For 8 crystals that contain bismuth, the density of states near the Fermi level, mean nearest-neighbour distance and density were computed at the PBEsol level in SIESTA and are listed here. Some of these crystals exist only on paper, and calculations of this kind do not tell whether they can be made.

```
crystal   structure  DOS within 0.2 eV of the Fermi level (states/eV per atom)  mean nearest-neighbour distance (Å)  density (g/cm³)
Ca4Bi2PN       Amm2                                                       0.22                                 2.72            5.017
BiP6           C2/m                                                       0.41                                 2.38            5.062
GaGeBiS4      I-4m2                                                       0.16                                 2.57            5.308
BiSbSe3        Immm                                                       0.53                                 2.92            7.152
SrFePbBi     I4/mmm                                                       1.14                                 2.99            8.482
Ga2InBi3      P-3m1                                                       0.49                                 3.08            8.976
InBi2        P6/mmm                                                       0.50                                 3.28            9.687
In2Pd2Bi       P3m1                                                       0.41                                 2.77           10.080
```

Crystals with a larger mean nearest-neighbour distance mostly had a higher density of states near the Fermi level as well, though not in every case. Ga2InBi3 and BiSbSe3 went against the tendency. The mean nearest-neighbour distance was larger for Ga2InBi3 (3.08 Å) than for BiSbSe3 (2.92 Å), while the density of states near the Fermi level of Ga2InBi3 (0.49 states/eV per atom) was lower than that of BiSbSe3 (0.53 states/eV per atom). The mean nearest-neighbour distance ranged from 2.38 Å for BiP6 to 3.28 Å for InBi2.